The following table holds calculated values. It gives the density of states near the Fermi level and net spin moment per atom for 9 crystals that contain oxygen. The calculations used PBE in CP2K 2026.2. The structures used here were not relaxed with the same method. Their relaxation had been done with PBEsol. Unlike the other columns, the mean atomic mass does not come from the calculations. It is read off the formula.

| crystal | structure | mean atomic mass (u) | DOS within 0.2 eV of the Fermi level (states/eV per atom) | net moment per atom (μB) |
|---|---|---|---|---|
| MnGa2SnO6 | P-6m2 | 41 | 0.215 | 0.39 |
| La2MnAlO6 | P4/mmm | 46 | 0.111 | 0.38 |
| KHf2FeO6 | Pmmm | 55 | 0.243 | 0.37 |
| VO2 | I4_1/amd | 28 | 0.605 | 0.33 |
| RuPbO3 | Imma | 71 | 0.674 | 0.24 |
| Sr2ZrCrO6 | P4/mmm | 41 | 0.384 | 0.20 |
| Al2RuBiO6 | R3 | 46 | 0.420 | 0.10 |
| GaNiO3 | R-3 | 35 | 0.717 | 0.00 |
| SrCoNO2 | P4/mmm | 39 | 0.798 | 0.00 |

- Where the net spin moment per atom is larger, the density of states near the Fermi level is usually lower.
- VO2 and Sr2ZrCrO6 form an exception. VO2 has the larger net spin moment per atom of the two, with 0.33 μB against 0.20 μB. Its density of states near the Fermi level, however, is higher, with 0.605 states/eV per atom against 0.384 states/eV per atom.
- Another counterexample involves RuPbO3 and Al2RuBiO6. Of the two, RuPbO3 has the larger net spin moment per atom: 0.24 μB, while Al2RuBiO6 has 0.10 μB. Still, RuPbO3 has a density of states near the Fermi level of 0.674 states/eV per atom, which is higher than the 0.420 states/eV per atom of Al2RuBiO6.

These results say nothing about whether each crystal can be made. Some are known only from calculations.